Results for films that contain zinc: electron affinity, minimum direct gap and ionisation energy

We ran HSE06@PBE calculations in GPAW 26.7.0 for 14 films that contain zinc, and the table gives their electron affinity, minimum direct gap and ionisation energy. Structural relaxation was done beforehand, with PBEsol.

<table>
<tr><th>crystal</th><th>crystal structure</th><th>film</th><th>electron affinity (eV)</th><th>minimum direct gap (eV)</th><th>ionisation energy (eV)</th></tr>
<tr><td>NaZnF3(001)</td><td>Pnma</td><td>5.4 Å</td><td>2.8</td><td>6.291</td><td>9.14</td></tr>
<tr><td>ZnS(11-20)</td><td>wurtzite</td><td>5.7 Å</td><td>3.0</td><td>3.992</td><td>7.04</td></tr>
<tr><td>ZnCdSeS(11-20)</td><td>P3m1</td><td>4.0 Å</td><td>3.3</td><td>3.537</td><td>6.79</td></tr>
<tr><td>MgZn2Te3(11-20)</td><td>P3m1</td><td>4.4 Å</td><td>2.7</td><td>3.328</td><td>6.05</td></tr>
<tr><td>Zn2TeSe(100)</td><td>Pmn2_1</td><td>6.2 Å</td><td>3.2</td><td>3.115</td><td>6.19</td></tr>
<tr><td>ZnGeN2(010)</td><td>P2_1/c</td><td>9.6 Å</td><td>3.9</td><td>2.905</td><td>6.82</td></tr>
<tr><td>MgZnO2(11-20)</td><td>R-3m</td><td>9.0 Å</td><td>3.3</td><td>2.880</td><td>6.21</td></tr>
<tr><td>Zn2HgTe3(11-20)</td><td>P3m1</td><td>4.4 Å</td><td>3.0</td><td>2.660</td><td>5.70</td></tr>
<tr><td>ZnSiN2(11-20)</td><td>R-3m</td><td>8.5 Å</td><td>3.6</td><td>2.602</td><td>6.19</td></tr>
<tr><td>ZnP2(001)</td><td>P4_32_12</td><td>18.4 Å</td><td>3.3</td><td>2.466</td><td>5.46</td></tr>
<tr><td>Zn6Te5Se(100)</td><td>C2</td><td>19.1 Å</td><td>3.4</td><td>2.317</td><td>5.68</td></tr>
<tr><td>MgZn2Te2Se(010)</td><td>Imm2</td><td>6.4 Å</td><td>3.4</td><td>2.247</td><td>5.68</td></tr>
<tr><td>Zn2HgTe2Se(100)</td><td>Imm2</td><td>8.6 Å</td><td>3.7</td><td>1.941</td><td>5.69</td></tr>
<tr><td>ZnCdTeS(110)</td><td>–</td><td>9 Å, S at the surface</td><td>4.2</td><td>1.803</td><td>5.97</td></tr>
</table>

Of all entries, NaZnF3(001) has the largest minimum direct gap (6.291 eV) and ZnCdTeS(110) the smallest minimum direct gap (1.803 eV). In most pairs, the crystal with the higher ionisation energy also has the larger minimum direct gap.

Compare ZnCdTeS(110) with ZnP2(001). With 5.97 eV, ZnCdTeS(110) has a higher ionisation energy than ZnP2(001) (5.46 eV), and still its minimum direct gap of 1.803 eV is smaller than that of ZnP2(001), which is 2.466 eV. For the 7 crystals that contain tellurium, the mean minimum direct gap is 2.487 eV. For all other crystals it is 3.525 eV.